**Crystals that contain sulfur, with calculated effective hole mass and transverse speed of sound**

The table below gives effective hole mass and transverse speed of sound for 11 crystals that contain sulfur, calculated with PBEsol using the unnamed code. Keep in mind that the mean atomic mass is fixed by the formula alone and is not a calculated result.

| crystal | mean atomic mass (u) | hole mass (mₑ) | transverse speed of sound (km/s) |
|---|---|---|---|
| SrMnSO6 (P312) | 30.07 | 2.496 | 3.81 |
| Mg2SnS3 (P-3m1) | 43.92 | 0.437 | 3.27 |
| AlInS3 (R3c) | 47.60 | 0.652 | 3.10 |
| Ca2Mg4Te3S3 (C2/m) | 54.70 | 0.390 | 2.64 |
| Cd5PbS6 (C2/m) | 80.13 | 0.451 | 2.30 |
| AgBS2 (I-42d) | 45.70 | 0.702 | 2.26 |
| Zn2Cd2SeS3 (R3m) | 66.34 | 0.289 | 2.16 |
| MgIn4HgS8 (F-43m) | 67.19 | 1.143 | 2.16 |
| Cd5Se2S3 (I-4m2) | 81.62 | 0.226 | 1.79 |
| ZnCd3Te2SeS (Cm) | 96.11 | 0.158 | 1.74 |
| Mg2CdHg3S6 (Cm) | 79.60 | 0.216 | 1.74 |

A nearly equal transverse speed of sound does not mean a similar mean atomic mass. Cd5PbS6 has 2.30 km/s and 80.13 u, AgBS2 has 2.26 km/s and 45.70 u. Across the table, a higher transverse speed of sound tends to go with a lower mean atomic mass.

Cd5PbS6 and Zn2Cd2SeS3 are an example where the tendency fails: the transverse speed of sound of Cd5PbS6 is higher (2.30 km/s against 2.16 km/s), and still its mean atomic mass, 80.13 u, is higher than the 66.34 u found for Zn2Cd2SeS3. If you separate the 5 crystals that contain cadmium from the others, their mean transverse speed of sound is 1.95 km/s, against 2.87 km/s for the remainder.